Maximum atomic spin moment and density of states near the Fermi level across point defects in crystals that contain cobalt

Let me start with what is in the table: 13 point defects in crystals that contain cobalt and their maximum atomic spin moment and density of states near the Fermi level, each value from a VASP calculation with PBE. For the structures, we used ones already relaxed with PBEsol, a separate method from the one used here.

| crystal | crystal structure | defect | max. spin moment of an atom (μB) | DOS within 0.4 eV of the Fermi level (states/eV per atom) |
|---|---|---|---|---|
| MnGaCo2 | Heusler | Ti-doped, cell of 32 atoms | 2.7 | 0.55 |
| Cd2Co3Ni3N2 | Pmmm | 25% O | 1.1 | 0.82 |
| MnCoGe2 | P6/mmm | Ir-doped, cell of 36 atoms | 1.9 | 0.63 |
| Co2Cu | P2/m | 25% Pd | 1.7 | 1.13 |
| Al3CoNiIr | P4mm | Ni vacancy, cell of 23 atoms | 0.5 | 0.37 |
| Al2Co3Ir3 | P-6m2 | 16.7% Ni | 1.2 | 1.20 |
| BeCo2Si | Heusler | Co-on-Be antisite, cell of 32 atoms | 1.0 | 0.58 |
| Co4Cu3 | P3m1 | 12.5% Ni | 1.6 | 0.77 |
| Co | fcc | N interstitial, cell of 28 atoms | 1.7 | 1.10 |
| Al3CoCu2 | P4/mmm | Cu vacancy, cell of 23 atoms | 0.6 | 0.30 |
| Co3PtSi4 | R3 | 25% Ni | 0.4 | 0.90 |
| TiNbCo4 | F-43m | Ti vacancy, cell of 23 atoms | 0.1 | 1.42 |
| Zn11Co2 | I-43m | Zn vacancy (site 2 of 3), cell of 25 atoms | 0.4 | 0.48 |

Nothing in the table has a density of states near the Fermi level above that of the Ti vacancy in TiNbCo4, 1.42 states/eV per atom, or below that of the Cu vacancy in Al3CoCu2, 0.30 states/eV per atom. There is no obvious connection in this table between the maximum atomic spin moment of a crystal and its density of states near the Fermi level.